Computed Young's modulus, volume per atom and Debye temperature across crystals of space group I-4m2 that contain antimony

We calculate Young's modulus, volume per atom and Debye temperature for 10 crystals of space group I-4m2 that contain antimony with PET-OMAD-S, using UPET, and list them below. The calculations do not produce the mean atomic mass. The formula determines it.

```
crystal,Young's modulus (GPa),volume per atom (Å³),elastic Debye temperature (K),mean atomic mass (u)
Al3SbAs2,82.3,24.861,326.17,58.8
AlGaSbP,85.1,24.228,320.09,62.4
Ga3SbP2,91.0,22.639,319.94,65.5
Al2GaSbAs2,82.0,24.844,307.49,65.9
Al3Sb2As,75.9,26.945,298.53,66.6
Ga3Sb2As,75.8,26.504,259.21,87.9
AlIn2Sb2P,63.6,29.465,239.07,88.5
In5Sb2As3,55.8,30.706,207.08,104.2
In3Sb2As,56.0,32.398,203.76,110.5
GaIn4Sb5,51.5,33.354,193.52,113.8
```

Of all entries, Ga3SbP2 has the highest Young's modulus, 91.0 GPa, and GaIn4Sb5 the lowest, 51.5 GPa. Sorting by Young's modulus roughly reverses the order by volume per atom: the higher the Young's modulus, the smaller the volume per atom, on the whole. Exceptions exist, among them Al3SbAs2 and Al2GaSbAs2. The Young's modulus of Al3SbAs2 is higher (82.3 GPa versus 82.0 GPa), while its volume per atom is larger (24.861 Å³ versus 24.844 Å³). The series Al3Sb2As 75.9 GPa, Ga3Sb2As 75.8 GPa, In3Sb2As 56.0 GPa shows the Young's modulus decreasing steadily down the group.